# Computed substitution energy and maximum gap near the Fermi level of point defects in crystals that contain sodium

For 9 point defects in crystals that contain sodium, the table reports the substitution energy and maximum gap near the Fermi level. These are calculated values: VASP was used with PBEsol throughout.

```
crystal    crystal structure                      defect  substitution energy (eV)  max. gap near the Fermi level (eV)
Na3InP2O8               C2/m  Se-doped, cell of 42 atoms                       4.1                               2.948
KNaI2                   R-3m  Br-doped, cell of 28 atoms                      -0.4                               3.670
NaSn2BiO6                 R3  In-doped, cell of 30 atoms                       1.5                               1.662
NaF                rock salt  Li-doped, cell of 32 atoms                      -0.2                               6.246
NaPN2                  I-42d  Sb-doped, cell of 32 atoms                       4.2                               3.401
NaBr               rock salt  Li-doped, cell of 32 atoms                       0.1                               4.081
K2NaCl3                P-3m1   O-doped, cell of 24 atoms                       3.1                               3.852
NaHF2                   R-3m  Pt-doped, cell of 32 atoms                       7.4                               1.086
BaNa2S2                P-3m1  As-doped, cell of 30 atoms                       3.3                               2.125
```

In most cases, a crystal whose substitution energy is higher has a maximum gap near the Fermi level that is smaller, although there are exceptions. Compare Sb-doped NaPN2 with In-doped NaSn2BiO6. Although Sb-doped NaPN2 has the higher substitution energy (4.2 eV, against 1.5 eV for In-doped NaSn2BiO6), its maximum gap near the Fermi level of 3.401 eV is larger than the 1.662 eV of In-doped NaSn2BiO6. Another case is Li-doped NaBr, whose substitution energy of 0.1 eV is higher than the -0.4 eV of Br-doped KNaI2, while its maximum gap near the Fermi level, 4.081 eV, is larger than the 3.670 eV of Br-doped KNaI2. Of all crystals in the table, Li-doped NaF has the largest maximum gap near the Fermi level (6.246 eV) and Pt-doped NaHF2 the smallest (1.086 eV).

The energies listed are for neutral defects. Atoms added or removed are exchanged with the pure elements.